## Elastic constant C33 and shear modulus for crystals of space group P-4m2

Listed here are 18 crystals of space group P-4m2 with their elastic constant C33 and shear modulus. All values were calculated with r2SCAN in the unnamed plane-wave code.

| crystal | C33 (GPa) | shear modulus (GPa) |
|---|---|---|
| AlInP2 | 114 | 41.7 |
| Al2BiAs | 89 | 33.9 |
| GaInAsP | 109 | 39.6 |
| GaInSb2 | 73 | 26.9 |
| In2AsP | 90 | 31.5 |
| Zn2TeSe | 79 | 27.2 |
| GeSn2C | 131 | 46.9 |
| Al3CuP2Te2 | 102 | 36.2 |
| GaAlP2 | 139 | 54.4 |
| CdHgTeS | 58 | 11.9 |
| MgCdTe2 | 49 | 13.8 |
| AlGa3Sb4 | 86 | 34.2 |
| Ga3CuAs2Se2 | 104 | 38.6 |
| B2PN | 521 | 222.8 |
| AlInAs2 | 97 | 35.8 |
| MgCdS2 | 72 | 18.9 |
| MgCdSe2 | 61 | 16.3 |
| Si3C | 261 | 94.6 |

For elastic constant C33, the extremes are B2PN with 521 GPa and MgCdTe2 with 49 GPa. In general, a higher shear modulus goes with a higher elastic constant C33 in this table, though not in every case. This does not hold for AlGa3Sb4 and In2AsP. The shear modulus of AlGa3Sb4 is higher (34.2 GPa against 31.5 GPa), while its elastic constant C33 is lower (86 GPa against 90 GPa). Replacing one element by the next heavier member of its group lowers the elastic constant C33 each time: MgCdS2 72 GPa, MgCdSe2 61 GPa, MgCdTe2 49 GPa.